## Gap between filled and empty levels and maximum atomic spin moment for a set of point defects in crystals that contain aluminium

The table below lists gap between filled and empty levels and maximum atomic spin moment for 8 point defects in crystals that contain aluminium. All values were calculated at the r2SCAN level with GPAW.

<table>
<tr><th>crystal</th><th>crystal structure</th><th>defect</th><th>gap between filled and empty levels (eV)</th><th>max. spin moment of an atom (μB)</th></tr>
<tr><td>Al4BAs5</td><td>R3m</td><td>As vacancy (site 3 of 5), cell of 29 atoms</td><td>0.0</td><td>0.05</td></tr>
<tr><td>AlPS4</td><td>I-4</td><td>12.5% Ge</td><td>0.0</td><td>0.08</td></tr>
<tr><td>LuAlO3</td><td>R3c</td><td>12.5% Cd</td><td>0.0</td><td>0.10</td></tr>
<tr><td>AlN</td><td>wurtzite</td><td>4.17% C</td><td>0.9</td><td>0.20</td></tr>
<tr><td>Al4SbAs3</td><td>Pmm2</td><td>Sb interstitial, cell of 33 atoms</td><td>0.2</td><td>0.20</td></tr>
<tr><td>Al2O3</td><td>R-3c</td><td>H interstitial, cell of 41 atoms</td><td>3.2</td><td>0.26</td></tr>
<tr><td>AlGaS3</td><td>Cm</td><td>Al vacancy (4-fold site), cell of 29 atoms</td><td>0.5</td><td>0.33</td></tr>
<tr><td>AlP</td><td>zinc blende</td><td>V-doped, cell of 54 atoms</td><td>1.2</td><td>1.79</td></tr>
</table>

There is a tendency for the gap between filled and empty levels to be larger in crystals whose maximum atomic spin moment is larger, with some exceptions. The tendency does not hold for the Al vacancy in AlGaS3 compared with AlN with 4.17% C. With a larger maximum atomic spin moment (0.33 μB, against 0.20 μB for AlN with 4.17% C), the Al vacancy in AlGaS3 has a smaller gap between filled and empty levels, 0.5 eV against 0.9 eV.